Each row gives the calculated mean nearest-neighbour distance, band gap and work function of one of 14 films with (11-20) faces (PBEsol, VASP).

| crystal | crystal structure | film | mean nearest-neighbour distance (Å) | band gap (eV) | work function (eV) |
|---|---|---|---|---|---|
| Ba2Sr3Si10(11-20) | – | 10 Å, Ba at the surface | 2.6580 | 0.00 | 3.09 |
| GaBSbN(11-20) | P3m1 | 8.6 Å | 1.7916 | 0.00 | 4.34 |
| MgBC(11-20) | P-6m2 | 4.3 Å | 1.8322 | 0.00 | 3.54 |
| MnAlPt(11-20) | P6_3/mmc | 8.6 Å | 2.5298 | 0.00 | 4.85 |
| Al6CoNiRu(11-20) | P3m1 | 4.0 Å | 2.3469 | 0.00 | 4.36 |
| PtRh(11-20) | R-3m | 8.2 Å | 2.6192 | 0.00 | 5.17 |
| ScTaN2(11-20) | P6_3/mmc | 7.6 Å | 2.0911 | 0.00 | 3.57 |
| FeNi(11-20) | WC type | 3.7 Å | 2.3780 | 0.00 | 4.40 |
| GaIn2Te2Se(11-20) | P3m1 | 4.2 Å | 2.7300 | 0.00 | 4.64 |
| LiMg7(11-20) | P-6m2 | 4.8 Å | 3.0614 | 0.00 | 3.51 |
| Pb2TeSe(11-20) | R-3m | 6.7 Å | 3.0281 | 0.00 | 4.45 |
| ZnSiP2(11-20) | P3m1 | 5.6 Å | 2.2271 | 0.00 | 5.50 |
| AlNiCu2(11-20) | R-3m | 7.8 Å | 2.4287 | 0.00 | 4.49 |
| Zr2InC(11-20) | P6_3/mmc | 8.3 Å | 2.4069 | 0.00 | 3.14 |

No clear link between work function and mean nearest-neighbour distance appears in these values. The work function hardly separates FeNi(11-20) (4.40 eV) from Pb2TeSe(11-20) (4.45 eV), but the mean nearest-neighbour distance does: 2.3780 Å against 3.0281 Å. The largest mean nearest-neighbour distance belongs to LiMg7(11-20) (3.0614 Å), the smallest to GaBSbN(11-20) (1.7916 Å).